Values of density and Debye temperature in crystals that contain arsenic

The 6 crystals that contain arsenic in the table below were calculated with PBE in the unnamed code, and for each we give the density and Debye temperature.

```
crystal        structure  density (g/cm³)  elastic Debye temperature (K)
Ga7Sb3As3P            P1             5.11                         289.75
Sn2AsP            P4/mmm             6.14                         280.48
Al3In3SbAs3P2       P31m             4.38                         296.45
Al3AsP2             P3m1             2.78                         474.63
Al2Ga2As3P          Fmm2             4.07                         374.76
AlGa4As5           I-4m2             4.77                         334.93
```

On the whole, the density falls as the Debye temperature rises. The trend does not hold for AlGa4As5 and Al3In3SbAs3P2. Although the Debye temperature of AlGa4As5 is higher (334.93 K versus 296.45 K), its density (4.77 g/cm³) is higher than that of Al3In3SbAs3P2 (4.38 g/cm³).

As usual for PBE, the calculated volumes are slightly larger than measured, and the densities correspondingly slightly lower.